Listed below are 11 crystals of two elements with their volume per atom and elastic constant C12, each worked out in UPET with PET-OMat-S.

```
crystal,volume per atom (Å³),C12 (GPa)
GeTe (rock salt),27.0,-5.89
Sc4Te (P-42_1c),25.0,43.04
Ga3Au (Pm-3n),18.8,53.00
Nb2Ge (CdI2 type),18.5,118.78
NbAl12 (Im-3),17.4,54.33
Li3Ge2 (P4/mbm),17.0,39.32
AgMo (R-3m),16.5,236.38
Zr3N4 (Fd-3m),13.7,156.05
Cu3Au (Cu3Au type),13.4,125.57
Pt5B4 (P6_3/mmc),11.8,247.01
CoCu (WC type),11.3,158.79
```

Of all the crystals in the table, Pt5B4 has the highest elastic constant C12 at 247.01 GPa, while GeTe has the lowest elastic constant C12 at -5.89 GPa. On the whole, crystals with a higher elastic constant C12 have a smaller volume per atom, though not every pair follows this. Not every crystal fits, though. Ga3Au has a higher elastic constant C12 than Li3Ge2 (53.00 GPa against 39.32 GPa), yet a larger volume per atom (18.8 Å³ against 17.0 Å³). Taking the 3 crystals that contain germanium on their own, their elastic constant C12 averages 50.74 GPa. For the remaining crystals the mean is 134.27 GPa.